Calculated here with PET-MAD-S 1.6 in UPET: density and volume per atom of 19 crystals of space group P-6m2 that contain fluorine, one row per crystal. Mean atomic mass comes from the chemical formula, not from the calculations.

| crystal | mean atomic mass (u) | density (g/cm³) | volume per atom (Å³) |
|---|---|---|---|
| Rb4PF | 65.3 | 3.26 | 33.312 |
| La2BrNF2 | 68.3 | 5.39 | 21.033 |
| MgCdPF | 46.7 | 3.77 | 20.532 |
| Lu2Cl3F3 | 64.2 | 6.58 | 16.195 |
| KCaCO3F | 22.6 | 2.64 | 14.225 |
| Li2CuAgF4 | 32.7 | 5.31 | 10.213 |
| Mg2MoC2F | 31.3 | 4.32 | 12.006 |
| CdCuPF | 56.5 | 5.39 | 17.413 |
| KSrCO3F | 29.4 | 3.05 | 15.976 |
| ScHfN2F | 54.1 | 6.89 | 13.042 |
| Mg2MoAs2F | 52.2 | 4.62 | 18.777 |
| Mg2MoN2F | 31.9 | 4.74 | 11.184 |
| SnPF | 56.2 | 5.63 | 16.585 |
| Sc2Cl3F3 | 31.7 | 3.30 | 15.913 |
| Cs3Br2F | 96.3 | 3.96 | 40.322 |
| Y2Cl3F3 | 42.6 | 4.17 | 16.997 |
| HfInN2F | 68.1 | 8.11 | 13.928 |
| CdHgPF | 90.7 | 7.10 | 21.225 |
| HfGaP2F | 65.8 | 5.83 | 18.760 |

Looking down the volume per atom column, the values run from 10.213 Å³ for Li2CuAgF4 to 40.322 Å³ for Cs3Br2F. On the whole, mean atomic mass and volume per atom rise together. Where the mean atomic mass is higher, the volume per atom is mostly larger too. Compared with MgCdPF, HfInN2F has a higher mean atomic mass, 68.1 u against 46.7 u, and nevertheless a smaller volume per atom, 13.928 Å³ against 20.532 Å³. The mean atomic mass of Rb4PF is 65.3 u, close to the 65.8 u of HfGaP2F, yet the volume per atom is 33.312 Å³ for one and 18.760 Å³ for the other.